### Point defects in crystals that contain molybdenum: maximum shift of a host atom and outward shift of the neighbours

The table below lists the maximum shift of a host atom and outward shift of the neighbours of 12 point defects in crystals that contain molybdenum, as calculated with MACE-MPA-0 in MACE.

| crystal | crystal structure | defect | max. shift of a host atom (Å) | mean outward shift of neighbours (Å) |
|---|---|---|---|---|
| WMoSi4 | Pmmn | Mo vacancy, cell of 23 atoms | 0.04 | −0.029 |
| ScTaMo4 | F-43m | Mo-on-Sc antisite, cell of 24 atoms | 0.04 | −0.027 |
| NbWMo | P3m1 | Mo-on-Nb antisite, cell of 27 atoms | 0.02 | −0.020 |
| WMo | Cmme | Mo vacancy, −1.6% biaxial strain in the (001) plane, cell of 35 atoms | 0.03 | −0.017 |
| Pt6WMo2 | C2/m | W-on-Mo antisite, cell of 27 atoms | 0.02 | −0.001 |
| K2RuMoO6 | P4/mmm | K vacancy, cell of 29 atoms | 0.04 | 0.009 |
| WMoN2 | Pmm2 | Mo vacancy, cell of 31 atoms | 0.07 | 0.026 |
| Li2CuWMoO8 | P1 | Li vacancy (site 2 of 2), cell of 25 atoms | 0.14 | 0.097 |
| Re3MoO12 | Im-3m | Re vacancy, cell of 31 atoms | 0.11 | 0.099 |
| Na2MoO4 | spinel | Na vacancy, cell of 27 atoms | 0.17 | 0.118 |
| IrMoO5 | Amm2 | Ir vacancy, cell of 27 atoms | 0.46 | 0.130 |
| WMoO6 | P4/nmm | O vacancy (next to 1 Mo), cell of 31 atoms | 0.48 | 0.481 |

Separating the 6 crystals that contain oxygen from the others gives mean maximum shifts of a host atom of 0.23 Å and 0.04 Å, respectively. A tendency can be seen in the table: a larger outward shift of the neighbours mostly comes with a larger maximum shift of a host atom. Compare the W-on-Mo antisite in Pt6WMo2 with the Mo vacancy in WMoSi4. The outward shift of the neighbours is larger for the W-on-Mo antisite in Pt6WMo2 (−0.001 Å, against −0.029 Å), while the maximum shift of a host atom of the W-on-Mo antisite in Pt6WMo2 is smaller (0.02 Å, against 0.04 Å).